Calculated electron affinity, minimum direct gap and ionisation energy of films that contain silicon

This table lists 17 films that contain silicon together with their electron affinity, minimum direct gap and ionisation energy, each computed with HSE06@PBE as implemented in GPAW 26.7.0. All structures had been optimised with PBE before the present calculations.

| crystal | crystal structure | film | electron affinity (eV) | minimum direct gap (eV) | ionisation energy (eV) |
|---|---|---|---|---|---|
| Lu2Si2O7(110) | C2/m | 15.9 Å | 2.14 | 5.897 | 8.038 |
| HfSiO4(100) | I-4m2 | 7.5 Å | 2.37 | 5.354 | 7.267 |
| MgSiN2(110) | I-42d | 6.5 Å | 2.58 | 3.890 | 6.146 |
| HfSiC2(11-20) | P3m1 | 8.3 Å | 2.62 | 1.532 | 4.023 |
| Si5Ge(100) | I-4m2 | 3.9 Å, H-capped | 2.63 | 2.874 | 5.505 |
| SiC(110) | zinc blende | 13.9 Å, H-capped | 3.05 | 2.697 | 5.659 |
| SiGe(010) | Pmm2 | 13.9 Å, H-capped | 3.30 | 1.618 | 4.859 |
| Si2Ge(001) | C2/m | 11.5 Å, H-capped | 3.31 | 1.764 | 4.907 |
| Mg3Si3Se2O7(001) | – | 7 Å, Se at the surface | 3.51 | 2.053 | 5.517 |
| Zr2SiSnO8(100) | I-4m2 | 10.2 Å | 3.82 | 4.457 | 8.122 |
| SiS2(110) | I-42d | 12.0 Å | 3.95 | 3.622 | 7.531 |
| Si5PbC6(10-10) | P31m | 9.6 Å | 4.01 | 2.755 | 6.358 |
| SiSe2(110) | I-42d | 6.3 Å | 4.02 | 2.779 | 6.779 |
| SiSnC2(10-10) | P6_3mc | 5.8 Å | 4.02 | 1.084 | 5.093 |
| SiGe2Sn3C6(010) | Cm | 15.3 Å | 4.29 | 1.365 | 5.494 |
| Si2GeN4(010) | P2_1/m | 4.5 Å | 5.02 | 1.885 | 6.783 |
| Ga2SiGeO7(010) | Cm | 8.1 Å | 5.17 | 3.673 | 8.711 |

Across the table, the minimum direct gap spans from 1.084 eV in SiSnC2(10-10) up to 5.897 eV in Lu2Si2O7(110). In broad terms, the ionisation energy tends to be higher where the minimum direct gap is larger.

Si5Ge(100) and Si2GeN4(010) run counter to this tendency. The minimum direct gap of Si5Ge(100) (2.874 eV) exceeds that of Si2GeN4(010) (1.885 eV), whereas the ionisation energy of Si5Ge(100) (5.505 eV) is lower than that of Si2GeN4(010) (6.783 eV). The 5 crystals that contain oxygen have a mean minimum direct gap of 4.287 eV, compared with 2.322 eV for the remainder.